## Formation energy and net spin moment per atom for a set of crystals of three elements

The table lists the formation energy and net spin moment per atom of 15 crystals of three elements, as calculated with PBE+U in VASP. Unlike the other columns, the mean atomic mass is derived directly from the formula rather than calculated.

| crystal | mean atomic mass (u) | formation energy (eV/atom) | net moment per atom (μB) |
|---|---|---|---|
| GdB3O6 (C2/c) | 28.6 | -3.156 | 0.700 |
| Ca4VO6 (R-3c) | 27.9 | -3.115 | 0.000 |
| Ca2V3O8 (C2/m) | 27.8 | -2.871 | 0.231 |
| Ni3AsF12 (Im-3m) | 29.9 | -2.195 | 0.312 |
| BaMn4O9 (Pmmn) | 35.8 | -1.992 | 0.857 |
| K6Mn7O14 (R-3) | 31.2 | -1.905 | 1.000 |
| V2In4O7 (P-3m1) | 51.8 | -1.783 | 0.000 |
| CoAs3O9 (Cc) | 32.9 | -1.488 | 0.000 |
| V2Cu5O6 (P1) | 39.7 | -1.395 | 0.231 |
| Cs6Co2O5 (P4_2/mnm) | 76.6 | -1.346 | 0.000 |
| Eu2Pt3Si5 (Ibam) | 103.0 | -0.837 | 0.000 |
| GdIr2Si (Pnma) | 142.4 | -0.816 | 1.754 |
| EuPd6Si6 (Ibam) | 73.8 | -0.631 | 0.543 |
| GdOs4Sn6 (I-42m) | 148.2 | -0.055 | 0.000 |
| GdNbV4 (P-3m1) | 75.7 | 0.193 | 1.225 |

As a rule, crystals whose formation energy is higher also have a higher mean atomic mass. The tendency is not followed by GdNbV4 and GdIr2Si. Although the formation energy of GdNbV4 is higher (0.193 eV/atom against -0.816 eV/atom), its mean atomic mass is lower than that of GdIr2Si (75.7 u against 142.4 u). A further exception is formed by Ca2V3O8 and GdB3O6: Ca2V3O8 has the higher formation energy of the two (-2.871 eV/atom against -3.156 eV/atom), yet its mean atomic mass is lower than that of GdB3O6 (27.8 u against 28.6 u).